**Fermi velocity, mean nearest-neighbour distance and density for a set of crystals that contain arsenic**

For this exercise we computed the Fermi velocity, mean nearest-neighbour distance and density of 6 crystals that contain arsenic with PBE, using the unnamed code, and collected the results in the following table. The column with the mean atomic mass is derived from the formula and does not come from the calculations. Keep in mind that PBE usually gives slightly larger volumes than measured, and therefore slightly too low densities.

```
crystal  structure  mean Fermi velocity (×10⁵ m/s)  mean nearest-neighbour distance (Å)  mean atomic mass (u)  density (g/cm³)
AlSbAs2      P-4m2                           5.050                                 2.58                 74.65              4.3
ZnSiAs2        R3m                           4.003                                 2.38                 60.83              4.5
TiMnAsP       P3m1                           2.964                                 2.45                 52.18              5.6
CdAs     rock salt                           8.808                                 2.83                 93.67              6.9
Nb2AsP        Imm2                           3.071                                 2.57                 72.93              7.2
NbMoAs2      P-3m1                           3.994                                 2.59                 84.67              8.3
```

The mean nearest-neighbour distance ranges from 2.38 Å for ZnSiAs2 up to 2.83 Å for CdAs. Crystals with a higher mean atomic mass tend to have a larger mean nearest-neighbour distance as well. You can see an exception in ZnSiAs2 and TiMnAsP: ZnSiAs2 has the higher mean atomic mass of the two, 60.83 u compared with 52.18 u, and still its mean nearest-neighbour distance (2.38 Å) is smaller than that of TiMnAsP (2.45 Å).